Maximum shift of a host atom and maximum gap near the Fermi level, point defects in crystals that contain indium

The maximum shift of a host atom and maximum gap near the Fermi level of 19 point defects in crystals that contain indium were calculated with PBEsol, using the unnamed code, and are given in the table.

| crystal | crystal structure | defect | max. shift of a host atom (Å) | max. gap near the Fermi level (eV) |
|---|---|---|---|---|
| AlGaInSb3 | Cm | Cu interstitial, cell of 37 atoms | 0.181 | 0.23 |
| GaInAg2Se4 | I-4 | Ga vacancy, cell of 31 atoms | 0.229 | 0.24 |
| YSc2InN4 | I-4m2 | N vacancy (next to 2 In, 3 Sc and 1 Y), −0.75% biaxial strain in the (001) plane, cell of 39 atoms | 0.144 | 0.33 |
| Sc3InN4 | Cmmm | N vacancy (next to 1 In and 5 Sc), cell of 31 atoms | 0.224 | 0.36 |
| In7As6P | R3 | As vacancy (site 2 of 2), cell of 27 atoms | 0.708 | 0.41 |
| ScInCS | P3m1 | C vacancy, cell of 35 atoms | 0.288 | 0.47 |
| Ga5InP6 | Cm | P vacancy (site 4 of 4), cell of 35 atoms | 0.490 | 0.58 |
| GaIn2P3 | P3m1 | In-on-Ga antisite (site 2 of 2), cell of 36 atoms | 0.138 | 0.62 |
| GaInCu2O4 | Pmma | O vacancy (next to 1 Cu, 2 Ga and 1 In), cell of 31 atoms | 0.808 | 0.86 |
| Ba3In2SeO5 | P4/mmm | Ba interstitial, cell of 34 atoms | 1.174 | 0.89 |
| InAgSe2O8 | C2/m | O vacancy (site 3 of 3), cell of 35 atoms | 0.352 | 0.91 |
| AlIn2N3 | Cm | N vacancy (site 3 of 6), cell of 23 atoms | 0.262 | 1.08 |
| InGaZnO4 | R3m | In-on-Ga antisite, cell of 28 atoms | 0.160 | 1.09 |
| MgGaInTe4 | I-4 | In-on-Ga antisite, cell of 35 atoms | 0.158 | 1.19 |
| AlIn2Cu3O6 | C2/m | O vacancy (next to 1 Al and 1 Cu), cell of 35 atoms | 0.342 | 1.31 |
| AlGaIn2N4 | P2_1 | N vacancy (next to 1 Ga and 3 In), cell of 31 atoms | 0.195 | 1.61 |
| Y2GaInN4 | R-3m | In-on-Ga antisite, cell of 32 atoms | 0.066 | 1.79 |
| Sc2AlInO6 | R3 | O vacancy (site 1 of 2), cell of 39 atoms | 0.307 | 1.93 |
| AlGa2InO6 | R3 | In-on-Al antisite, cell of 40 atoms | 0.225 | 2.55 |

Of all entries, the Ba interstitial in Ba3In2SeO5 has the largest maximum shift of a host atom, 1.174 Å, and the In-on-Ga antisite in Y2GaInN4 the smallest maximum shift of a host atom, 0.066 Å. Sorting by maximum shift of a host atom gives no clear trend in maximum gap near the Fermi level. The N vacancy in Sc3InN4 and the In-on-Al antisite in AlGa2InO6 differ little in maximum shift of a host atom, 0.224 Å against 0.225 Å, yet clearly in maximum gap near the Fermi level, 0.36 eV against 2.55 eV. Crystals that contain selenium (3 of them) average 0.585 Å in maximum shift of a host atom. The others average 0.293 Å.